The 8 crystals of space group P1 in the table below were calculated with PBE in VASP, and for each we give the Debye temperature and lattice parameter b.

| crystal | elastic Debye temperature (K) | b (Å) |
|---|---|---|
| Ba2Se3S | 172.4 | 5.407 |
| TiSi2GeN4O2 | 592.8 | 5.513 |
| Ba2SeS3 | 192.8 | 5.264 |
| SiGeSnO6 | 305.3 | 5.280 |
| SiGe3N4O2 | 536.2 | 5.475 |
| Li2AsPSe4 | 216.1 | 5.594 |
| Si5C7 | 1063.3 | 4.692 |
| ScInSiGeO7 | 502.6 | 5.510 |

We find no clear relation between the Debye temperature and the lattice parameter b in this table. The 3 crystals that contain selenium have a mean Debye temperature of 193.8 K, compared with 600.0 K for the rest. Of all the entries, Si5C7 reaches the highest Debye temperature (1063.3 K), while Ba2Se3S has the lowest Debye temperature (172.4 K).